For 12 films with (10-10) faces, I calculated the electron affinity, minimum direct gap and ionisation energy with PW91 in GPAW, and the results are in the table below. Relaxation of the structures was done earlier, with PBEsol.

```
crystal,crystal structure,film,electron affinity (eV),minimum direct gap (eV),ionisation energy (eV)
MgO(10-10),wurtzite,14.3 Å,2.511,3.10,5.466
Al5GaN6(10-10),P31m,14.1 Å,2.898,3.01,5.905
LuF3(10-10),P-3m1,16.5 Å,1.955,6.62,8.515
AlIn5N6(10-10),P31m,10.4 Å,4.728,0.66,5.392
BeO(10-10),wurtzite,11.7 Å,1.414,5.77,7.103
NaSrAs(10-10),P-62m,13.5 Å,2.299,0.49,2.791
GaSb(10-10),wurtzite,14.9 Å,4.034,0.58,4.465
InSb(10-10),wurtzite,12.0 Å,3.777,0.64,4.418
Al2Ga3InSb6(10-10),P31m,19.7 Å,3.807,0.64,4.446
SiO2(10-10),P3_121,10.0 Å,4.068,3.95,8.018
ZnO(10-10),wurtzite,11.2 Å,4.988,0.95,5.938
Ga5InN6(10-10),P31m,14.6 Å,4.495,1.57,6.060
```

On the whole, the minimum direct gap rises with the ionisation energy in this table. Against this, ZnO(10-10) has a higher ionisation energy than MgO(10-10) (5.938 eV against 5.466 eV), while its minimum direct gap is smaller: 0.95 eV against 3.10 eV. Averaged over the 3 crystals that contain antimony, the minimum direct gap comes to 0.62 eV. For the rest it is 2.90 eV.